Calculations with PBEsol in VASP supply the change in volume per atom and distance to the site's neighbours of 11 mercury-doped crystals, and the table collects the results.

```
crystal	crystal structure	defect	change in volume (%)	mean distance to neighbours (Å)
Ga2In3As4P	R3m	Hg-doped, cell of 30 atoms	-0.56	2.5517
Ga4CdBi4S	Cm	Hg-doped, cell of 30 atoms	0.76	2.8163
AlSb	Pa-3	Hg-doped, cell of 32 atoms	0.32	2.8052
CdO	rock salt	Hg-doped, cell of 32 atoms	0.67	2.4067
Ga2SbAs	R3m	Hg-doped, cell of 28 atoms	0.90	2.6620
GaInSb2	P3m1	Hg-doped, cell of 36 atoms	0.56	2.7776
LiInO	P4/mmm	Hg-doped, cell of 24 atoms	0.30	2.5349
TiAl10Mo	P312	Hg-doped, cell of 36 atoms	1.34	2.8638
ScAlGaN3	I4mm	Hg-doped, −2% biaxial strain in the (001) plane, cell of 30 atoms	4.17	2.3312
GaIn4As5	R3m	Hg-doped, cell of 30 atoms	-0.28	2.6084
Ga2SbP	R3m	Hg-doped, cell of 32 atoms	0.77	2.6463
```

Knowing the distance to the site's neighbours of a crystal in this table tells us little about its change in volume per atom, since the two are not related in any evident way. The 3 crystals that contain aluminium have a mean change in volume per atom of 1.94 %, compared with 0.39 % for the remaining ones. The two ends of the table in change in volume per atom are Hg-doped ScAlGaN3, with 4.17 %, and Hg-doped Ga2In3As4P, with -0.56 %, the former having the largest change in volume per atom and the latter the smallest change in volume per atom.